# A table of volume per atom and density for crystals of space group P4/nmm

Take 9 crystals of space group P4/nmm. Their volume per atom and density were worked out with PET-OMat-S in UPET, and that is what the table shows. The mean atomic mass is just the formula worked out, not something the calculations produce.

```
crystal   volume per atom (Å³)  density (g/cm³)  mean atomic mass (u)
CeFeSi                    18.1              6.9                  74.7
CdIBr                     33.3              5.3                 106.4
NaSrInHg                  30.2              5.9                 106.5
TaVN                      11.8             11.6                  82.0
ZrCoP2                    14.4              6.1                  53.0
SrAgOF                    16.0              6.0                  57.6
TiMo                      16.3              7.3                  71.9
NiMo                      13.4              9.6                  77.3
MnCrCoRh                  12.9              8.7                  67.2
```

If you run down the column, CdIBr has the largest volume per atom at 33.3 Å³, and TaVN has the smallest at 11.8 Å³. If you sort by volume per atom, the densities tend to drop as you go, so a larger volume per atom mostly goes with a lower density. An exception is CeFeSi: its volume per atom is larger than that of SrAgOF (18.1 Å³ against 16.0 Å³), yet its density is higher (6.9 g/cm³ against 6.0 g/cm³). So CeFeSi has the larger volume per atom and still the higher density, because on average its atoms are heavier, at 74.7 u compared with 57.6 u for SrAgOF.